# Films with (001) faces, maximum atomic spin moment, work function and density of states near the Fermi level

For 8 films with (001) faces, we calculated the maximum atomic spin moment, work function and density of states near the Fermi level with AM05, using SIESTA 5.4.2. The results are collected in the following table. Before these calculations, all structures were relaxed with PBEsol.

```
crystal	crystal structure	film	max. spin moment of an atom (μB)	work function (eV)	DOS within 0.2 eV of the Fermi level (states/eV per atom)
Sr2VO4(001)	I4/mmm	12.6 Å	0.66	1.2	0.35
Fe(001)	bcc	9.8 Å	3.07	3.6	1.18
TiWMoSi6(001)	–	10 Å, Ti at the surface	0.26	4.0	0.57
MnSi(001)	P2_13	8.9 Å	2.84	4.1	0.60
FeCo(001)	–	8 Å, Fe at the surface	2.63	4.6	1.41
FeCo3(001)	C2/c	6.1 Å	2.70	4.9	1.02
TiAu2(001)	I4/mmm	8.5 Å	0.12	5.0	1.19
CoPt(001)	Pmma	4.6 Å	1.99	5.4	1.23
```

The largest work function in the table belongs to CoPt(001), with 5.4 eV, and the smallest to Sr2VO4(001), with 1.2 eV. On the whole, a larger work function tends to come with a higher density of states near the Fermi level. An exception: MnSi(001) has a work function of 4.1 eV and Fe(001) one of 3.6 eV, so the work function of MnSi(001) is larger. Even so, the density of states near the Fermi level of MnSi(001) (0.60 states/eV per atom) is lower than that of Fe(001) (1.18 states/eV per atom). Among the entries, 3 crystals contain cobalt. Their work function averages 5.0 eV, and that of the other crystals 3.6 eV.